## Crystals that contain cadmium with their calculated density and degree of spin polarisation near the Fermi level

This table gives calculated density and degree of spin polarisation near the Fermi level for 12 crystals that contain cadmium. The method is PBE, and the calculations were done in VASP 6.6.1. No calculation lies behind the mean atomic mass. It follows directly from the formula.

| crystal | mean atomic mass (u) | density (g/cm³) | degree of spin polarisation (%) |
|---|---|---|---|
| CdCoC2S6 (R-3) | 39 | 3.71 | 92.62 |
| VCdSO2 (P4/mmm) | 45 | 5.27 | 70.88 |
| MnZn2CdO4 (P3m1) | 45 | 5.46 | 67.07 |
| Mn2Cd2Te3Se (P3m1) | 100 | 6.46 | 2.06 |
| CrCd2O4 (I4/mmm) | 49 | 6.78 | 88.14 |
| Mn6GaCdC2 (P4/mmm) | 54 | 7.56 | 22.77 |
| CdNiAu3Se4 (P-43m) | 120 | 7.90 | 1.35 |
| HoGa3Cd2Co (P-4m2) | 94 | 7.99 | 37.49 |
| CdFe4PbB4 (Cmmm) | 59 | 8.70 | 0.69 |
| Cd2Co6CN (P4/mmm) | 60 | 8.81 | 47.43 |
| CdFeCo2 (Heusler) | 72 | 8.95 | 60.15 |
| Cd3CoNi3Ag (P4mm) | 85 | 9.12 | 59.31 |

At one end of the degree of spin polarisation near the Fermi level column stands CdCoC2S6 with 92.62 %. At the other end stands CdFe4PbB4 with 0.69 %. The degree of spin polarisation near the Fermi level mostly runs against the mean atomic mass. A higher mean atomic mass usually comes with a lower degree of spin polarisation near the Fermi level. Not every crystal fits. HoGa3Cd2Co has the higher mean atomic mass (94 u, against 59 u for CdFe4PbB4) but the higher degree of spin polarisation near the Fermi level (37.49 %, against 0.69 %). Taken as a group, the 3 crystals that contain oxygen have a mean degree of spin polarisation near the Fermi level of 75.36 %. The remaining crystals have a mean of 35.99 %. Volumes calculated with PBE tend to be slightly larger than measured ones. Densities therefore come out slightly too low.